Below are 12 films with (010) faces with their ionisation energy, minimum direct gap and electron affinity, as calculated in SIESTA with PBE+D3. We relaxed the structures with PBE first and then ran the calculations on them.

```
crystal           crystal structure    film  ionisation energy (eV)  minimum direct gap (eV)  electron affinity (eV)
Ca2PbO4(010)                   Pbam   5.0 Å                    4.76                    1.785                    3.06
Mg4CdO5(010)                   Immm   8.8 Å                    4.85                    2.184                    2.69
Cs2BrCl(010)                   C2/m  12.8 Å                    4.94                    4.048                    0.90
AlGaInAs3(010)                   Cm   4.2 Å                    5.26                    1.875                    3.40
Au2S3(010)                     Fdd2   7.2 Å                    5.26                    0.553                    4.84
Al2AsP(010)                      Cm   9.9 Å                    5.34                    1.138                    4.43
GaAlN2(010)                      Cm   4.8 Å                    5.36                    1.578                    3.79
GaAlP2(010)                  Pmc2_1  13.4 Å                    5.36                    1.692                    3.96
AlGa3S6(010)                     Cm   3.7 Å                    5.46                    1.384                    4.07
Zn2Cd3TeSe4(010)                 Cm   8.6 Å                    5.58                    1.674                    3.90
ZnCdHgS3(010)                    Cm   4.1 Å                    5.77                    2.244                    3.52
AlInO3(010)                      Cc   6.1 Å                    6.37                    2.043                    4.35
```

Of all crystals in the table, Cs2BrCl(010) has the largest minimum direct gap (4.048 eV) and Au2S3(010) the smallest minimum direct gap (0.553 eV). On the whole, the minimum direct gap and the electron affinity move in opposite directions: a larger minimum direct gap tends to come with a smaller electron affinity. AlInO3(010) and GaAlN2(010) do not follow this. The minimum direct gap of AlInO3(010) is larger (2.043 eV versus 1.578 eV), but its electron affinity of 4.35 eV is larger than the 3.79 eV of GaAlN2(010).